# Calculated maximum shift of a host atom and defect formation energy for point defects in crystals that contain arsenic

This page collects calculated values of maximum shift of a host atom and defect formation energy for 16 point defects in crystals that contain arsenic. All calculations were carried out in MACE with MACE-MPA-0.

```
crystal	crystal structure	defect	max. shift of a host atom (Å)	defect formation energy (eV)
Ga3Sb2As	P3m1	Sb interstitial, cell of 25 atoms	1.62	2.585
RbMg2AsSe	I-4m2	Rb interstitial, −1% biaxial strain in the (001) plane, cell of 26 atoms	1.43	-0.067
In4Sb3As	P-43m	As interstitial, cell of 33 atoms	1.30	1.434
Al5GaInAs7	Cm	As vacancy (site 7 of 7), cell of 27 atoms	0.48	3.478
Ga6AsP5	P3m1	P vacancy (site 2 of 5), cell of 35 atoms	0.41	2.842
In4AsPO10	P1	O vacancy (site 5 of 10), cell of 31 atoms	0.32	2.578
GaAlAs2	P3m1	Al vacancy (site 1 of 4), cell of 47 atoms	0.22	3.517
BaNiRuAs2	I-4m2	Ru vacancy, cell of 24 atoms	0.20	0.767
YZnAsO	P4/nmm	O vacancy, cell of 31 atoms	0.18	5.792
Sc2ZrAs2Se2	Pmmm	Sc-on-Se antisite (next to 2 Sc and 2 Zr), cell of 28 atoms	0.17	-1.027
CoAs	Pnma	As vacancy, cell of 31 atoms	0.14	2.165
GaBSbAs	R3m	As-on-Sb antisite, cell of 28 atoms	0.13	0.033
Ga2In3As3P2	R3m	P-on-Ga antisite (next to 4 As), cell of 30 atoms	0.11	2.008
Nb4AsP3	Pmm2	Nb vacancy (site 1 of 4), cell of 31 atoms	0.05	3.031
AlGaSbAs	R3m	Ga-on-Al antisite, cell of 28 atoms	0.03	0.214
AlGa2As3	Imm2	Ga-on-Al antisite, cell of 30 atoms	0.01	0.279
```

Comparing the defect formation energy with the maximum shift of a host atom across the table reveals no consistent pattern. Of all entries, the Sb interstitial in Ga3Sb2As shows the largest maximum shift of a host atom (1.62 Å). At the other end stands the Ga-on-Al antisite in AlGa2As3, with 0.01 Å.